## Computed minimum optical phonon frequency, maximum zone-centre phonon frequency without LO shift and minimum direct gap of crystals of three elements

The values of minimum optical phonon frequency, maximum zone-centre phonon frequency without LO shift and minimum direct gap below were calculated, not measured. They cover 12 crystals of three elements and were obtained with PBE in CP2K.

| crystal | structure | min. optical phonon at Γ (cm⁻¹) | max. phonon at Γ, no LO shift (cm⁻¹) | minimum direct gap (eV) |
|---|---|---|---|---|
| KInBr2 | P-3m1 | 27.19 | 123.46 | 2.7 |
| CdPbSe2 | P-4m2 | 33.11 | 148.70 | 1.1 |
| Sr2SbCl | P3m1 | 68.24 | 166.46 | 1.3 |
| CsCaBr3 | cubic perovskite | 31.29 | 188.60 | 4.7 |
| ScNiSb | half-Heusler | 195.23 | 231.82 | 1.2 |
| VFeSb | half-Heusler | 209.61 | 270.28 | 0.9 |
| RuOsAs4 | P2/m | 128.01 | 300.89 | 0.7 |
| Al4Sb3As | P-43m | 71.27 | 344.37 | 0.9 |
| LiGaS2 | R-3m | 131.78 | 363.53 | 1.5 |
| RbAu3O2 | P-3m1 | 22.04 | 520.33 | 1.8 |
| YAlN2 | P4/mmm | -310.33 | 599.45 | 0.3 |
| ZnGeO3 | R-3 | 111.05 | 647.06 | 2.1 |

Of all entries, CsCaBr3 has the largest minimum direct gap (4.7 eV). YAlN2 has the smallest (0.3 eV). The minimum direct gap and the maximum zone-centre phonon frequency without LO shift show no clear relation in this table. Negative frequencies in the phonon table stand for imaginary frequencies. An imaginary frequency means the structure is not stable in this form.